Minimum optical phonon frequency, mean nearest-neighbour distance and Young's modulus of crystals of space group Imm2

What follows is a table of minimum optical phonon frequency, mean nearest-neighbour distance and Young's modulus for 19 crystals of space group Imm2, computed with PET-OMat-S in UPET 0.3.1.

```
crystal,min. optical phonon at Γ (cm⁻¹),mean nearest-neighbour distance (Å),Young's modulus (GPa)
GaIn4Bi2P3,11.71,2.66,48.4
HgPb2Te3,14.98,3.04,26.6
Au2GeTe3,21.66,2.71,33.5
Cd2HgSeS2,31.09,2.60,43.7
In2BSb3,41.27,2.50,66.5
GaIn2Sb2As,41.83,2.66,57.6
Si4GeSn5,53.02,2.57,82.5
GaInBAs3,57.92,2.37,97.7
Ga5As4N,60.26,2.29,104.5
Ga2InSbN2,60.35,2.18,98.5
SiGe8C,62.10,2.36,119.0
TiTa2VO8,71.28,1.98,223.0
Al6CoNiRu,83.86,2.46,105.9
TiTa3NbC5,87.95,2.21,440.1
Mn3FeNiPd3,106.13,2.62,139.4
TiTa5C3N3,128.81,2.10,385.0
Ta2Mo2Si7Ge,130.56,2.66,334.6
AlCo2Cu2,133.63,2.49,156.5
TiNb3N4,205.98,2.21,494.6
```

HgPb2Te3 has the largest mean nearest-neighbour distance here (3.04 Å), and TiTa2VO8 the smallest (1.98 Å). By and large, the Young's modulus is lower for crystals whose mean nearest-neighbour distance is larger. Against the tendency, Ta2Mo2Si7Ge and GaInBAs3 stand the other way round in Young's modulus: Ta2Mo2Si7Ge has the larger mean nearest-neighbour distance (2.66 Å vs. 2.37 Å), but a Young's modulus of 334.6 GPa, which is higher than 97.7 GPa. Similar mean nearest-neighbour distance doesn't guarantee similar Young's modulus. For Mn3FeNiPd3 and Ta2Mo2Si7Ge, the mean nearest-neighbour distance is 2.62 Å and 2.66 Å, while the Young's modulus is 139.4 GPa and 334.6 GPa.